This table lists the mean nearest-neighbour distance and density of 15 crystals of space group P4/mmm, which I calculated with SevenNet-0 in SevenNet 0.13.0. The column with the mean atomic mass comes from the formulas, not from the calculations.

```
crystal,mean nearest-neighbour distance (Å),density (g/cm³),mean atomic mass (u)
AlTlF4,2.012,5.75,51.2
KScNb2O6,2.158,4.65,36.6
BaSr2Sn3O9,2.233,6.35,54.2
Cs2SrV4O12,1.928,3.35,39.4
Zr2CO,2.329,6.91,52.6
Fe6SiGe,2.530,7.71,54.5
TiMo7,2.742,9.40,89.9
TaAl,2.859,10.35,104.0
TiCrC2,2.076,5.54,31.0
Ca2ZrHfO6,2.228,5.24,44.6
Ba3ZrTi2O9,2.191,5.90,49.5
MgMnNi4Sn2,2.634,8.04,68.9
MgZnCd2O4,2.292,6.52,47.3
AlIn,3.035,5.27,70.9
LaGdV2O6,2.112,6.74,49.4
```

- On the whole, a larger mean nearest-neighbour distance goes with a higher mean atomic mass in this table.
- This does not hold for Ca2ZrHfO6 and AlTlF4: Ca2ZrHfO6 has the larger mean nearest-neighbour distance of the two, 2.228 Å against 2.012 Å, and still the lower mean atomic mass, 44.6 u against 51.2 u.
- I find the largest mean nearest-neighbour distance for AlIn (3.035 Å) and the smallest mean nearest-neighbour distance for Cs2SrV4O12 (1.928 Å).